# Crystals that contain indium: formation energy and maximum zone-centre phonon frequency without LO shift

For 11 crystals that contain indium, the table gives the formation energy and maximum zone-centre phonon frequency without LO shift as calculated in SevenNet at the SevenNet-0 level.

| crystal | formation energy (eV/atom) | max. phonon at Γ, no LO shift (cm⁻¹) |
|---|---|---|
| ScInO3 (R3c) | -2.556 | 599 |
| AlInCd3O6 (R3m) | -1.383 | 622 |
| In3AsO6 (R3) | -1.376 | 581 |
| ScAlGaInS6 (Cm) | -0.953 | 362 |
| Al3Ga3In2N8 (Cm) | -0.655 | 713 |
| AlGa2InS6 (R3) | -0.596 | 335 |
| In6Se7 (P2_1/m) | -0.492 | 206 |
| InAuPd (P6_3/mmc) | -0.359 | 149 |
| GaIn4Sb3As2 (I-4m2) | -0.153 | 208 |
| LiIn3Co6Sb3 (P-6m2) | -0.085 | 368 |
| InAg2Ge (P4/mmm) | 0.100 | 119 |

The formation energy and the maximum zone-centre phonon frequency without LO shift tend to move in opposite directions: a higher formation energy usually comes with a lower maximum zone-centre phonon frequency without LO shift. LiIn3Co6Sb3 and In6Se7 go against this tendency. LiIn3Co6Sb3 has the higher formation energy (-0.085 eV/atom against -0.492 eV/atom), yet its maximum zone-centre phonon frequency without LO shift is higher: 368 cm⁻¹ against 206 cm⁻¹. Of all entries, InAg2Ge has the highest formation energy (0.100 eV/atom) and ScInO3 the lowest formation energy (-2.556 eV/atom).

Whether all of these crystals can be made is not shown by such calculations. Some exist only on paper.